I ran PBEsol calculations in VASP for 10 crystals of space group P4/mmm that contain oxygen and collected their density, mean nearest-neighbour distance and minimum direct gap in the table below. I did not calculate the mean atomic mass. It is fixed by the formula of each crystal. Calculations of this kind leave open whether all these crystals can be made. Some of them exist only on paper.

| crystal | density (g/cm³) | mean atomic mass (u) | mean nearest-neighbour distance (Å) | minimum direct gap (eV) |
|---|---|---|---|---|
| NaScTi2O6 | 3.938 | 25.97 | 2.046 | 1.90 |
| LiMg14BiO16 | 4.241 | 25.38 | 2.054 | 2.40 |
| Ca2HfTiO6 | 5.369 | 40.25 | 2.102 | 1.99 |
| Ba2Ti3SnO9 | 6.082 | 45.40 | 2.132 | 1.51 |
| MgHfAl2O6 | 6.206 | 35.28 | 1.947 | 2.88 |
| Ba4Zr3TiO12 | 6.242 | 53.14 | 2.213 | 2.01 |
| Ba2NbAlO6 | 6.366 | 49.05 | 2.131 | 0.75 |
| La2MgSnO6 | 6.789 | 51.68 | 2.119 | 2.99 |
| KLuSn2O6 | 7.053 | 54.75 | 2.160 | 2.17 |
| CsLaSn2O6 | 7.242 | 60.52 | 2.212 | 1.39 |

Sorting by mean nearest-neighbour distance roughly sorts by mean atomic mass too, since larger mean nearest-neighbour distances tend to come with higher mean atomic masses. I note LiMg14BiO16 against MgHfAl2O6 as an exception: the mean nearest-neighbour distance is 2.054 Å vs. 1.947 Å, so the mean nearest-neighbour distance of LiMg14BiO16 is larger, while its mean atomic mass, 25.38 u, is lower than the 35.28 u I get for MgHfAl2O6. Ba4Zr3TiO12 has the largest mean nearest-neighbour distance in the table, 2.213 Å, and MgHfAl2O6 has the smallest mean nearest-neighbour distance, 1.947 Å.